Using MACE at the MACE-MPA-0+D3(BJ) level, we have calculated the elastic constant C33 and mean nearest-neighbour distance of 12 crystals that contain zirconium, and the table below sets them side by side.

| crystal | structure | C33 (GPa) | mean nearest-neighbour distance (Å) |
|---|---|---|---|
| ZrHfTiSiO8 | I-4m2 | 426 | 1.79 |
| ZrHfGe2O8 | I-4m2 | 427 | 1.82 |
| Zr2TiSiO8 | I-4 | 290 | 1.83 |
| ZrHfGe2O8 | I-4 | 319 | 1.85 |
| Zr2HfSiO8 | I-4 | 320 | 1.89 |
| Zr2GeSnO8 | I-42m | 335 | 1.96 |
| SrZrAl2O6 | P4/mmm | 379 | 1.98 |
| ZrGe2SnO6 | R3m | 121 | 2.02 |
| ZrO2 | P4_2/nmc | 314 | 2.09 |
| Sr2ZrSnO6 | P4/m | 311 | 2.18 |
| BaSrZrSnO6 | P4/mmm | 292 | 2.24 |
| Zr2Se3S | P3m1 | 45 | 2.65 |

- We can see a general tendency here: where the elastic constant C33 is higher, the mean nearest-neighbour distance is mostly smaller.
- The tendency does not hold for SrZrAl2O6 and Zr2TiSiO8. With a higher elastic constant C33 (379 GPa against 290 GPa), SrZrAl2O6 still has a larger mean nearest-neighbour distance (1.98 Å against 1.83 Å).
- A similar elastic constant C33 does not guarantee a similar mean nearest-neighbour distance. For Zr2TiSiO8 and BaSrZrSnO6 the elastic constant C33 is 290 GPa and 292 GPa, but the mean nearest-neighbour distance is 1.83 Å and 2.24 Å.